Crystals of space group P4/mmm and their density, mean nearest-neighbour distance and maximum atomic spin moment

Calculated values of density, mean nearest-neighbour distance and maximum atomic spin moment are reported here for 8 crystals of space group P4/mmm. They were obtained with Quantum ESPRESSO at the PBE level. The mean atomic mass is fixed by the chemical formula and is therefore not a result of the calculations.

| crystal | density (g/cm³) | mean nearest-neighbour distance (Å) | max. spin moment of an atom (μB) | mean atomic mass (u) |
|---|---|---|---|---|
| TaNbCo2 | 11.2 | 2.6568 | 1.50 | 98 |
| TaCrN2 | 10.8 | 2.1307 | 2.26 | 65 |
| Fe3Co | 8.1 | 2.4655 | 2.66 | 57 |
| La2VFeO6 | 6.7 | 2.0886 | 2.71 | 48 |
| La2AlFeO6 | 6.7 | 2.0663 | 2.11 | 46 |
| Sr2TiRuO6 | 5.7 | 2.1212 | 0.38 | 42 |
| BaCaMn2O6 | 5.5 | 2.0835 | 2.44 | 38 |
| CaCoO2 | 4.6 | 2.0526 | 1.76 | 33 |

For the crystals considered here, knowing the mean atomic mass gives little indication of the maximum atomic spin moment.

With PBE, volumes typically come out slightly larger than in experiment, and densities therefore slightly smaller.